Crystals of space group R-3m that contain sulfur: lattice parameter a and band gap

For 7 crystals of space group R-3m that contain sulfur I calculated the lattice parameter a and band gap with RPBE, using VASP. The results are in the table below. I took the mean atomic mass straight from the formula, not from the calculations.

<table>
<tr><th>crystal</th><th>a (Å)</th><th>band gap (eV)</th><th>mean atomic mass (u)</th></tr>
<tr><td>YAgS2</td><td>4.05</td><td>2.181</td><td>65.22</td></tr>
<tr><td>Pb7Se3S4</td><td>4.36</td><td>0.660</td><td>129.68</td></tr>
<tr><td>RbYS2</td><td>4.13</td><td>2.525</td><td>59.62</td></tr>
<tr><td>KYS2</td><td>4.10</td><td>2.533</td><td>48.03</td></tr>
<tr><td>YTlS2</td><td>4.09</td><td>1.644</td><td>89.35</td></tr>
<tr><td>NaYS2</td><td>4.02</td><td>2.470</td><td>44.00</td></tr>
<tr><td>Ni3SnPbS2</td><td>5.57</td><td>0.000</td><td>80.87</td></tr>
</table>

Where the band gap is larger, the mean atomic mass is usually lower. One exception is Pb7Se3S4: its band gap is larger than that of Ni3SnPbS2 (0.660 eV against 0.000 eV), yet its mean atomic mass is higher (129.68 u against 80.87 u). Of all entries, KYS2 has the largest band gap, at 2.533 eV, and Ni3SnPbS2 has the smallest, at 0.000 eV. The band gap along NaYS2 2.470 eV, KYS2 2.533 eV, RbYS2 2.525 eV, where one element moves down its group, goes up at some steps and down at others.